Table 1 lists the elastic constant C12, Young's modulus and effective electron mass of 7 crystals of two elements. I calculated all values with PBEsol in SIESTA 5.4.2.

```
crystal    structure  C12 (GPa)  Young's modulus (GPa)  electron mass (mₑ)
KBr        CsCl type       7.11                  28.05               0.323
YF3        ReO3 type      10.41                  73.84               0.564
BiF3       ReO3 type      10.68                  61.45               0.420
Na3Sb       P6_3/mmc      14.90                  33.90               0.070
AlF3       ReO3 type      36.61                 215.51               0.570
InP      zinc blende      52.46                  82.91               0.048
AlP      zinc blende      63.47                 115.55               0.313
```

In this set, the Young's modulus is highest for AlF3 and lowest for KBr, at 215.51 GPa and 28.05 GPa respectively. The Young's modulus and the elastic constant C12 broadly go together in this table. A higher Young's modulus usually comes with a higher elastic constant C12. The trend breaks down for YF3 relative to Na3Sb. Its Young's modulus is higher, at 73.84 GPa against 33.90 GPa, but its elastic constant C12 is lower, at 10.41 GPa against 14.90 GPa.